For 10 crystals that contain cadmium, the table reports the density, heat capacity at 300 K, Debye temperature and Young's modulus. These are calculated values: VASP was used with PBEsol throughout.

| crystal | structure | density (g/cm³) | isobaric heat capacity at 300 K (J/(K·mol of atoms)) | elastic Debye temperature (K) | Young's modulus (GPa) |
|---|---|---|---|---|---|
| K4CdAsP | R3m | 2.45 | 24.88 | 184.12 | 21 |
| Cd4Te3Se | Cm | 5.79 | 24.32 | 160.94 | 37 |
| CdHg2S3 | I-4m2 | 6.67 | 23.39 | 178.89 | 45 |
| Cd4SeS3 | Cm | 5.06 | 23.42 | 205.26 | 45 |
| CdHgS2 | Cm | 6.22 | 23.33 | 186.49 | 45 |
| CdHgS2 | R3m | 6.22 | 23.34 | 186.62 | 45 |
| MgCd2S3 | P3m1 | 3.98 | 22.78 | 245.08 | 48 |
| BeCd2Te2S | I-4m2 | 5.39 | 23.03 | 220.39 | 56 |
| Ca2Mg3CdSb4 | Cm | 4.49 | 24.21 | 264.66 | 66 |
| CdP4 | P2_1/c | 3.91 | 21.76 | 337.99 | 78 |

The highest Young's modulus in the table belongs to CdP4, at 78 GPa. The lowest belongs to K4CdAsP, at 21 GPa. Looking at the Young's modulus and the Debye temperature side by side, the two tend to rise together. Cd4Te3Se and K4CdAsP go against this tendency. The Young's modulus of Cd4Te3Se (37 GPa) is higher than that of K4CdAsP (21 GPa), yet its Debye temperature (160.94 K) is lower than the Debye temperature of K4CdAsP (184.12 K).